# Results for crystals that contain tantalum: minimum optical phonon frequency and elastic constant C33

For 12 crystals that contain tantalum we calculated the minimum optical phonon frequency and elastic constant C33 with LDA in VASP 6.6.1, and the results are in the table below. The mean atomic mass in the table comes straight from the formula, not from the calculations.

```
crystal     structure  min. optical phonon at Γ (cm⁻¹)  mean atomic mass (u)  C33 (GPa)
Cs2RbTaSe8      I-42m                            12.27                 97.00       46.6
YTaO4           I-4m2                            49.83                 55.64      211.2
NaTaO2       P6_3/mmc                            61.58                 58.98      276.5
LuTaO4          I-4m2                            68.75                 69.99      214.9
TiTaW2Mo4      P4/mmm                           119.39                122.54      480.0
TaAs           I4_1md                           126.59                127.94      267.9
TaNbB2O8        I-4m2                           143.64                 35.29      659.2
TaSi2C3         I-4m2                           147.56                 45.53      330.9
Ta2VN3            P-6                           153.55                 75.81      703.3
Ta2WN3            R32                           178.07                 97.96      837.0
Ta2NbN3           R32                           224.10                 82.80      871.9
Ta2VN3            R32                           233.06                 75.81      904.3
```

In terms of elastic constant C33, Cs2RbTaSe8 sits at the low end with 46.6 GPa and Ta2VN3 (R32) at the high end with 904.3 GPa. There is a rough trend that the minimum optical phonon frequency is higher where the elastic constant C33 is higher. The trend breaks for NaTaO2 and LuTaO4. NaTaO2 has an elastic constant C33 of 276.5 GPa and LuTaO4 one of 214.9 GPa, yet the minimum optical phonon frequency is 61.58 cm⁻¹ for NaTaO2 and 68.75 cm⁻¹ for LuTaO4, so lower for NaTaO2. The 4 crystals that contain nitrogen have a mean elastic constant C33 of 829.1 GPa, the others one of 310.9 GPa.